## Calculated substitution energy, distance to the site's neighbours and change in volume per atom of point defects in crystals that contain magnesium

This entry gives the calculated substitution energy, distance to the site's neighbours and change in volume per atom for 12 point defects in crystals that contain magnesium, obtained with PET-OMat-S in UPET 0.3.1.

<table>
<tr><th>crystal</th><th>crystal structure</th><th>defect</th><th>substitution energy (eV)</th><th>mean distance to neighbours (Å)</th><th>change in volume (%)</th></tr>
<tr><td>MgO2</td><td>Pa-3</td><td>Bi-doped, cell of 48 atoms</td><td>4.606</td><td>2.364</td><td>3.6</td></tr>
<tr><td>Mg2ZrO4</td><td>Imma</td><td>La-doped, cell of 28 atoms</td><td>3.736</td><td>2.344</td><td>4.0</td></tr>
<tr><td>MgCN2</td><td>R-3m</td><td>In-doped, cell of 64 atoms</td><td>2.892</td><td>2.271</td><td>0.9</td></tr>
<tr><td>MgHfIn2O6</td><td>P-3m1</td><td>Sb-doped, cell of 40 atoms</td><td>2.729</td><td>2.351</td><td>1.9</td></tr>
<tr><td>MgTe</td><td>wurtzite</td><td>Sb-doped, cell of 36 atoms</td><td>1.779</td><td>2.736</td><td>0.2</td></tr>
<tr><td>MgC2</td><td>I4/mmm</td><td>B-doped, cell of 24 atoms</td><td>1.487</td><td>1.376</td><td>0.2</td></tr>
<tr><td>Mg3ZnN</td><td>Pm-3m</td><td>Co-doped, cell of 35 atoms</td><td>1.395</td><td>2.962</td><td>-0.8</td></tr>
<tr><td>MgZnSn2O6</td><td>R3</td><td>Sb-doped, cell of 40 atoms</td><td>1.030</td><td>2.039</td><td>-0.2</td></tr>
<tr><td>MgSi</td><td>P-1</td><td>Zn-doped, cell of 36 atoms</td><td>0.737</td><td>2.794</td><td>-0.7</td></tr>
<tr><td>Mg4Te3Se</td><td>P-4m2</td><td>Cl-doped, cell of 32 atoms</td><td>0.310</td><td>2.794</td><td>0.6</td></tr>
<tr><td>Na2Mg2SbAs</td><td>Pmma</td><td>Se-doped, cell of 24 atoms</td><td>-0.853</td><td>3.167</td><td>-0.8</td></tr>
<tr><td>Li2MgSi</td><td>P-43m</td><td>Pt-doped, cell of 32 atoms</td><td>-0.988</td><td>2.573</td><td>-1.2</td></tr>
</table>

La-doped Mg2ZrO4 shows the largest change in volume per atom in the table, at 4.0 %, while Pt-doped Li2MgSi shows the smallest change in volume per atom, at -1.2 %. The table shows a tendency for the change in volume per atom to be larger when the substitution energy is higher. Co-doped Mg3ZnN runs against this trend. Its substitution energy is higher than that of Cl-doped Mg4Te3Se (1.395 eV against 0.310 eV), yet its change in volume per atom is smaller (-0.8 % against 0.6 %). Averaged over the 4 crystals that contain oxygen, the change in volume per atom is 2.3 %. The remaining crystals average -0.2 %.